Sheets that contain germanium: band gap, effective hole mass and effective electron mass

Below are the calculated band gap, effective hole mass and effective electron mass of 7 sheets that contain germanium. The calculations used LDA as implemented in GPAW with local orbitals. Structural relaxation was carried out in advance with rev-vdW-DF2, and the values were calculated for those structures.

```
crystal              form  band gap (eV)  hole mass (mₑ)  electron mass (mₑ)
Ge2Sn2TeS3   single layer          0.343            0.84                 0.2
Ge4TeSeS2        2 layers          0.891            0.51                 0.2
GeSnS2           2 layers          0.830            0.43                 0.2
Ge2SeS       single layer          1.241            0.29                 0.2
ScGe2SbSe5   single layer          0.758            0.29                 0.8
Ge5Sn3Se5S3      2 layers          0.655            0.27                 0.2
Ge3SnSe4         2 layers          0.869            0.26                 0.2
```

Within this set, there is no evident tendency linking band gap with effective hole mass.